The 7 crystals that contain niobium in this table are compared by density, minimum direct gap and volume per atom. The calculations used LDA and were run in GPAW 26.7.0. Unlike the calculated properties, the mean atomic mass requires nothing beyond the formula.

```json
[
  {"crystal": "NaNbO3", "structure": "P4mm", "density (g/cm³)": 4.56, "minimum direct gap (eV)": 2.623, "volume per atom (Å³)": 11.9, "mean atomic mass (u)": 32.8},
  {"crystal": "NbAlPb2O6", "structure": "Fm-3m", "density (g/cm³)": 9.01, "minimum direct gap (eV)": 2.557, "volume per atom (Å³)": 11.6, "mean atomic mass (u)": 63.0},
  {"crystal": "NaNbN2", "structure": "R-3m", "density (g/cm³)": 5.26, "minimum direct gap (eV)": 1.367, "volume per atom (Å³)": 11.4, "mean atomic mass (u)": 36.0},
  {"crystal": "NaNbO3", "structure": "Pna2_1", "density (g/cm³)": 4.81, "minimum direct gap (eV)": 2.374, "volume per atom (Å³)": 11.3, "mean atomic mass (u)": 32.8},
  {"crystal": "YNbO4", "structure": "P-4m2", "density (g/cm³)": 6.26, "minimum direct gap (eV)": 2.175, "volume per atom (Å³)": 10.9, "mean atomic mass (u)": 41.0},
  {"crystal": "Mg2NbAlO6", "structure": "Fm-3m", "density (g/cm³)": 4.18, "minimum direct gap (eV)": 1.716, "volume per atom (Å³)": 10.5, "mean atomic mass (u)": 26.4},
  {"crystal": "Li2NbSbO6", "structure": "R-3", "density (g/cm³)": 5.30, "minimum direct gap (eV)": 3.630, "volume per atom (Å³)": 10.2, "mean atomic mass (u)": 32.5}
]
```

There is a general tendency for the mean atomic mass to be higher where the density is higher. The tendency does not hold for Li2NbSbO6 and NaNbO3 (P4mm). The density of Li2NbSbO6, 5.30 g/cm³, is higher than that of NaNbO3 (P4mm), 4.56 g/cm³, but its mean atomic mass, 32.5 u, is lower than the 32.8 u of NaNbO3 (P4mm).

The atoms of NaNbO3 (P4mm) are heavier, yet NaNbO3 (P4mm) is less dense than Li2NbSbO6. The reason is the volume per atom: 11.9 Å³ for NaNbO3 (P4mm) against 10.2 Å³ for Li2NbSbO6. Density is mean atomic mass divided by volume per atom, so the extra volume more than offsets the extra mass. Of the crystals listed, NbAlPb2O6 has the highest density, 9.01 g/cm³, and Mg2NbAlO6 has the lowest, 4.18 g/cm³.